### Transverse speed of sound and basal-plane lattice thermal conductivity at 300 K of crystals that contain silicon

The following table gives calculated transverse speed of sound and basal-plane lattice thermal conductivity at 300 K for 8 crystals that contain silicon. The calculations used PBEsol and were carried out with the unnamed code.

```
crystal     structure  transverse speed of sound (km/s)  basal-plane lattice thermal conductivity at 300 K (W/(m K))
Zn2SiGeSb4        I-4                               2.4                                                         14.5
Si3Ge11           R3m                               3.3                                                         37.7
Si5Sn            P3m1                               3.8                                                         46.2
SiO2           P3_221                               3.9                                                          4.0
Si7Ge5           P3m1                               4.0                                                         54.0
Si11Ge           P3m1                               4.8                                                         69.6
Si3N4          P6_3/m                               6.1                                                        105.6
SiO2           rutile                               7.0                                                         62.3
```

Of the crystals listed, Si3N4 has the highest basal-plane lattice thermal conductivity at 300 K (105.6 W/(m K)) and SiO2 (P3_221) the lowest (4.0 W/(m K)). As a tendency, the basal-plane lattice thermal conductivity at 300 K is higher for crystals whose transverse speed of sound is higher. The tendency does not hold for SiO2 (P3_221) and Si3Ge11. Although the transverse speed of sound of SiO2 (P3_221) is higher (3.9 km/s compared with 3.3 km/s), its basal-plane lattice thermal conductivity at 300 K, 4.0 W/(m K), is lower than that of Si3Ge11, 37.7 W/(m K).